For this exercise we took 12 zirconium vacancies and calculated their defect formation energy and gap between filled and empty levels with PBE+D3(BJ), using GPAW 26.7.0. The results are in the table.

| crystal | crystal structure | defect | defect formation energy (eV) | gap between filled and empty levels (eV) |
|---|---|---|---|---|
| ZrHfS4 | P2/m | Zr vacancy, cell of 23 atoms | 7.327 | 1.0 |
| ZrHfSe4 | P-3m1 | Zr vacancy, cell of 23 atoms | 7.307 | 0.0 |
| ZrSnSe2S2 | Pm | Zr vacancy, cell of 23 atoms | 6.562 | 0.2 |
| ZrHf2Se3S3 | P3m1 | Zr vacancy, cell of 35 atoms | 6.417 | 0.1 |
| Zr2Sn2Se5S3 | Cm | Zr vacancy (next to 2 S and 4 Se), cell of 23 atoms | 6.714 | 0.7 |
| Zr2SeS3 | P-3m1 | Zr vacancy (site 2 of 3), cell of 35 atoms | 7.166 | 0.4 |
| ZrHf2SeS5 | P3m1 | Zr vacancy, cell of 35 atoms | 6.927 | 0.6 |
| ZrHfSe2S2 | P3m1 | Zr vacancy, cell of 23 atoms | 6.523 | 0.8 |
| ZrSnS4 | P3m1 | Zr vacancy, cell of 23 atoms | 6.765 | 1.1 |
| ZrHfSeS3 | P3m1 | Zr vacancy, cell of 23 atoms | 6.126 | 0.8 |
| ZrSe2 | CdI2 type | Zr vacancy, cell of 23 atoms | 6.692 | 0.0 |
| ZrHfSe3S | P3m1 | Zr vacancy, cell of 23 atoms | 6.538 | 0.5 |

Of all the crystals, the Zr vacancy in ZrHfS4 had the highest defect formation energy (7.327 eV), while the Zr vacancy in ZrHfSeS3 had the lowest (6.126 eV). In this set of crystals, the defect formation energy told us little about the gap between filled and empty levels. We saw no clear pattern between them.

The defect energies were for neutral defects, with atoms exchanged with the pure elements.